A table of change in volume per atom and distance to the site's neighbours for point defects in crystals that contain scandium

The change in volume per atom and distance to the site's neighbours of 11 point defects in crystals that contain scandium fill the table below. None of these numbers is measured. SIESTA 5.4.2 computes them all with PBE.

| crystal | crystal structure | defect | change in volume (%) | mean distance to neighbours (Å) |
|---|---|---|---|---|
| NaScI2N2 | P4/mbm | 12.5% S | -3.93 | 2.616 |
| MgScGe2 | Amm2 | 14.3% Na | 1.56 | 2.996 |
| Sc2InN3 | P-3m1 | O-doped, cell of 24 atoms | -0.02 | 2.351 |
| LiScTaS4 | P2/m | 6.25% Cl | 1.45 | 2.758 |
| Sc4AlInN6 | Cm | 25% Cd | 3.19 | 2.385 |
| YSc4N5 | Immm | 12.5% Ti | -2.19 | 2.191 |
| ScInN2 | R-3m | 25% Ti, +1.6% biaxial strain in the (0001) plane | -1.77 | 2.244 |
| ScInSi2O7 | C2 | N-doped, cell of 33 atoms | 0.66 | 1.702 |
| ScIn3N4 | Pm-3m | 6.25% C | 0.56 | 2.344 |
| Sc4Al2InN7 | R3m | 14.3% O | -0.40 | 2.260 |
| ScGa2InO6 | R3 | 12.5% Sn | 2.56 | 2.191 |

Between N-doped ScInSi2O7, at 1.702 Å, and MgScGe2 with 14.3% Na, at 2.996 Å, lie the distances to the site's neighbours of all the other crystals. Knowing the change in volume per atom of a crystal here tells us little about its distance to the site's neighbours. Split the table in two: 7 crystals contain indium and average a distance to the site's neighbours of 2.211 Å, and the remaining ones average 2.640 Å.